# Calculated basal-plane lattice thermal conductivity at 300 K, transverse speed of sound and minimum optical phonon frequency for crystals of space group I-4m2

Recorded below are the basal-plane lattice thermal conductivity at 300 K, transverse speed of sound and minimum optical phonon frequency of 10 crystals of space group I-4m2. Every value was calculated with PBEsol using VASP 6.6.1.

<table>
<tr><th>crystal</th><th>basal-plane lattice thermal conductivity at 300 K (W/(m K))</th><th>transverse speed of sound (km/s)</th><th>min. optical phonon at Γ (cm⁻¹)</th></tr>
<tr><td>Al3As2N</td><td>18.77</td><td>3.5</td><td>79</td></tr>
<tr><td>Al2InAs3</td><td>21.57</td><td>2.8</td><td>60</td></tr>
<tr><td>NbGaO4</td><td>8.11</td><td>3.1</td><td>129</td></tr>
<tr><td>AlGa2In2Sb5</td><td>12.38</td><td>2.2</td><td>35</td></tr>
<tr><td>Al2GaP2N</td><td>30.08</td><td>4.2</td><td>103</td></tr>
<tr><td>Mg3Te2S</td><td>6.94</td><td>1.9</td><td>45</td></tr>
<tr><td>Al2GaSb2As</td><td>23.67</td><td>2.7</td><td>55</td></tr>
<tr><td>GaB2SbAs2</td><td>66.58</td><td>3.6</td><td>85</td></tr>
<tr><td>Hg3TeS2</td><td>0.65</td><td>1.3</td><td>17</td></tr>
<tr><td>Cd2HgSeS2</td><td>2.37</td><td>1.6</td><td>33</td></tr>
</table>

Sorting the table by transverse speed of sound shows the basal-plane lattice thermal conductivity at 300 K increasing for the most part. The tendency fails for Al3As2N relative to Al2GaSb2As: the transverse speed of sound is higher for Al3As2N (3.5 km/s, as against 2.7 km/s), whereas the basal-plane lattice thermal conductivity at 300 K is lower (18.77 W/(m K), as against 23.67 W/(m K)). The basal-plane lattice thermal conductivity at 300 K ranges from 0.65 W/(m K) for Hg3TeS2 to 66.58 W/(m K) for GaB2SbAs2.